## The volume per atom, effective hole mass and minimum direct gap of crystals of three elements

The table summarizes PBE results from GPAW 26.7.0 for the volume per atom, effective hole mass and minimum direct gap of 9 crystals of three elements.

\begin{tabular}{lrrrr}
\hline
crystal & structure & volume per atom (Å³) & hole mass (mₑ) & minimum direct gap (eV) \\
\hline
MgHfO3 & R3m & 14.3 & 1.7 & 2.7 \\
AlGa3P4 & P-43m & 21.2 & 0.2 & 1.8 \\
Ga2HgSe4 & I-4 & 27.3 & 0.2 & 0.9 \\
LiMgP & P4/nmm & 19.0 & 0.6 & 1.8 \\
ScGaO3 & R3m & 11.9 & 0.6 & 1.9 \\
AlBiO3 & R3c & 11.5 & 1.9 & 3.1 \\
K3BrCl2 & P-3m1 & 29.6 & 1.4 & 4.7 \\
Rb3Au3Sb2 & R-3m & 35.2 & 0.5 & 1.2 \\
KAuTe5 & Ibam & 39.6 & 0.4 & 0.5 \\
\hline
\end{tabular}

The minimum direct gap spans from 0.5 eV for KAuTe5 up to 4.7 eV for K3BrCl2. Broadly, crystals with a larger minimum direct gap also tend to have a larger effective hole mass. AlGa3P4 does not fit this tendency: its minimum direct gap is larger than that of Rb3Au3Sb2 (1.8 eV against 1.2 eV), yet its effective hole mass is smaller (0.2 mₑ against 0.5 mₑ).